# Crystals that contain phosphorus: band gap, formation energy and volume per atom

This table holds calculated band gap, formation energy and volume per atom for 11 crystals that contain phosphorus. The method is revPBE, and the program is GPAW 26.7.0. Band gaps from revPBE are usually smaller than measured ones. With revPBE, volumes tend to come out slightly too large and densities slightly too low.

\begin{tabular}{lrrrr}
\hline
crystal & structure & band gap (eV) & formation energy (eV/atom) & volume per atom (Å³) \\
\hline
In3SbAsP & Imm2 & 0.00 & -0.199 & 31.1 \\
AlBiAsP & Pmm2 & 0.00 & -0.057 & 28.6 \\
Al2Ga6As7P & Cm & 0.55 & -0.398 & 24.0 \\
Al5Ga3As7P & Cm & 1.17 & -0.453 & 23.8 \\
Al8As7P & Cm & 1.56 & -0.510 & 23.6 \\
Ga2AsP & R3m & 0.62 & -0.380 & 23.0 \\
NbP & zinc blende & 0.00 & -0.093 & 22.0 \\
AlGa3P4 & P-43m & 1.64 & -0.469 & 21.6 \\
Zn2SiGeP4 & I-4 & 1.23 & -0.277 & 20.3 \\
InBAsP & R3m & 0.00 & 0.114 & 20.3 \\
B6AsP2N3 & P31m & 0.47 & -0.014 & 9.3 \\
\hline
\end{tabular}

The band gap is mostly smaller where the formation energy is higher. Against this tendency, the formation energy of B6AsP2N3 exceeds that of In3SbAsP (−0.014 eV/atom against −0.199 eV/atom), while its band gap is larger: 0.47 eV against 0.00 eV. Mean formation energy: −0.425 eV/atom for the 4 crystals that contain gallium, −0.148 eV/atom for the rest. The highest formation energy belongs to InBAsP (0.114 eV/atom), the lowest to Al8As7P (−0.510 eV/atom).